We calculate the maximum zone-centre phonon frequency without LO shift, elastic constant C13 and Poisson's ratio of 11 crystals of space group R-3m that contain nitrogen with SevenNet-0, running SevenNet, and collect the results in this table. The formula alone fixes the mean atomic mass, so this column is not a calculated result.

| crystal | max. phonon at Γ, no LO shift (cm⁻¹) | C13 (GPa) | mean atomic mass (u) | Poisson's ratio |
|---|---|---|---|---|
| Ti4CrN5 | 567.05 | 213.4 | 31.3 | 0.36 |
| Sc4InN5 | 634.27 | 102.9 | 36.5 | 0.28 |
| CrMoN2 | 661.57 | 178.8 | 44.0 | 0.37 |
| Ge3Sn3N8 | 737.51 | 95.1 | 49.0 | 0.29 |
| Zr2NO | 449.73 | 176.6 | 53.1 | 0.39 |
| Zr2SN | 370.92 | 123.5 | 57.1 | 0.34 |
| TaNb4N5 | 600.85 | 212.9 | 62.3 | 0.41 |
| RbTaN2 | 573.60 | 57.0 | 73.6 | 0.31 |
| ZrTaCN | 534.29 | 215.6 | 74.5 | 0.34 |
| Hf2AlN | 417.40 | 122.7 | 99.5 | 0.35 |
| Ba2IN | 285.33 | 26.7 | 103.9 | 0.33 |

The table's highest elastic constant C13 belongs to ZrTaCN (215.6 GPa), its lowest to Ba2IN (26.7 GPa). Crystals with a higher Poisson's ratio mostly have a higher elastic constant C13 as well.

The tendency does not hold for Zr2NO and ZrTaCN. Although Zr2NO has a higher Poisson's ratio (0.39, against 0.34 for ZrTaCN), its elastic constant C13 of 176.6 GPa is lower than the 215.6 GPa of ZrTaCN. The Poisson's ratio of Ba2IN (0.33) is higher than that of Sc4InN5 (0.28), and still the elastic constant C13 of Ba2IN, 26.7 GPa, is lower than the 102.9 GPa of Sc4InN5. This pair also runs against the tendency.